With PBEsol in the unnamed plane-wave code, the density of states near the Fermi level and change in volume per atom were calculated for 18 arsenic-doped crystals. The results are listed in the table.

| crystal | crystal structure | defect | DOS within 0.4 eV of the Fermi level (states/eV per atom) | change in volume (%) |
|---|---|---|---|---|
| Ti | hcp | As-doped, cell of 36 atoms | 1.26 | -0.9 |
| Ge | diamond | As-doped, cell of 54 atoms | 0.08 | 0.7 |
| Si7Sn | P3m1 | As-doped, cell of 32 atoms | 0.15 | 0.4 |
| Co3Si | P6_3/mmc | As-doped, cell of 24 atoms | 1.34 | 0.9 |
| Co | hcp | As-doped, cell of 36 atoms | 0.99 | 0.5 |
| ZrTi2NbSi8 | Cm | As-doped, cell of 48 atoms | 0.37 | 0.5 |
| IrO2 | P4_2/mnm | As-doped, cell of 24 atoms | 0.46 | 5.5 |
| CdSe | rock salt | As-doped, cell of 54 atoms | 0.26 | -0.1 |
| MgPt5P | P4/mmm | As-doped, cell of 28 atoms | 0.42 | 1.1 |
| Ti3CN2 | C2/m | As-doped, cell of 36 atoms | 0.35 | 4.1 |
| Ti2SiGe | Pm | As-doped, cell of 32 atoms | 0.60 | 0.7 |
| Sn | I4/mmm | As-doped, cell of 32 atoms | 0.49 | 0.2 |
| BaMgAgGe2 | I-4m2 | As-doped, cell of 25 atoms | 0.26 | 0.0 |
| Ge2Sn | P3m1 | As-doped, cell of 24 atoms | 0.14 | 0.9 |
| VW3Si6Ge2 | C2/m | As-doped, cell of 36 atoms | 0.25 | 0.5 |
| PdSe2 | Pa-3 | As-doped, cell of 24 atoms | 0.55 | -0.4 |
| BaPdSiGe2 | I4mm | As-doped, cell of 25 atoms | 0.34 | 0.0 |
| Ge3Sn | C2/m | As-doped, cell of 32 atoms | 0.18 | 0.4 |

At the top of the range in density of states near the Fermi level stands As-doped Co3Si, with 1.34 states/eV per atom. At the bottom stands As-doped Ge, with 0.08 states/eV per atom. No clear tendency links the density of states near the Fermi level to the change in volume per atom in these data. A mean density of states near the Fermi level of 0.26 states/eV per atom is obtained for the 7 crystals that contain germanium. The remaining crystals give 0.60 states/eV per atom.